For 12 crystals that contain platinum, the linear thermal expansion coefficient at 300 K and formation energy were calculated with PBEsol, using VASP. The table collects the results.

\begin{tabular}{lrrr}
\hline
crystal & structure & linear thermal expansion at 300 K (×10⁻⁶/K) & formation energy (eV/atom) \\
\hline
YPtBi & half-Heusler & 9.9 & -1.055 \\
V3Pt & Pm-3n & 6.9 & -0.453 \\
Ga2Pt & antifluorite & 10.1 & -0.580 \\
LuY3Pt4Sb4 & P-43m & 9.4 & -1.220 \\
Ti2NiPtGe2 & P-4m2 & 7.5 & -0.801 \\
PdPt3As8 & R-3 & 7.3 & -0.503 \\
Ti4Ni3PtGe4 & P-43m & 7.8 & -0.763 \\
ZrPtGe & half-Heusler & 6.9 & -1.035 \\
PtAs2 & Pa-3 & 6.6 & -0.550 \\
GaPt3 & I4/mcm & 9.5 & -0.464 \\
Cu2Pt & Immm & 11.3 & -0.116 \\
Al3Pt & P-6m2 & 15.0 & -0.391 \\
\hline
\end{tabular}

In this table, the linear thermal expansion coefficient at 300 K and the formation energy show no clear relation. Calculations of this kind do not show whether all of these crystals can be made. Some of them exist only on paper.